For 12 hydrogen interstitials in crystals that contain sulfur, the density of states near the Fermi level and defect formation energy were calculated with PBE+D3(BJ) using VASP, and the results are collected in the following table.

```
crystal    crystal structure                            defect  DOS within 0.4 eV of the Fermi level (states/eV per atom)  defect formation energy (eV)
Ti2Se3S                 P3m1  H interstitial, cell of 25 atoms                                                       0.34                         0.693
TaMoS4                 P-6m2  H interstitial, cell of 25 atoms                                                       0.22                         0.046
Sn2TeSeS2               P3m1  H interstitial, cell of 37 atoms                                                       0.28                         0.346
TaNbPdS6                  Cm  H interstitial, cell of 28 atoms                                                       0.18                         0.026
TaSnS4                 P-3m1  H interstitial, cell of 25 atoms                                                       0.24                         0.803
VMoTe2S2                P3m1  H interstitial, cell of 25 atoms                                                       0.28                        -0.170
Hf2Te2SeS               P3m1  H interstitial, cell of 25 atoms                                                       0.23                         0.768
SnTeS                   P3m1  H interstitial, cell of 25 atoms                                                       0.43                         0.510
TaMo3S8                P-6m2  H interstitial, cell of 37 atoms                                                       0.29                         1.338
Nb2TeS3               Pmn2_1  H interstitial, cell of 25 atoms                                                       0.58                        -0.496
Pt2TeSe2S                 Pm  H interstitial, cell of 25 atoms                                                       0.32                         0.665
Pt3Se4S2               P-3m1  H interstitial, cell of 37 atoms                                                       0.25                         0.595
```

Of all the entries, the H interstitial in TaMo3S8 reaches the highest defect formation energy and the H interstitial in Nb2TeS3 the lowest defect formation energy, at 1.338 eV and -0.496 eV respectively. Here, defect formation energy and density of states near the Fermi level vary without any clear connection between them. Only neutral defects are treated. For their energies, atoms are exchanged with the pure elements.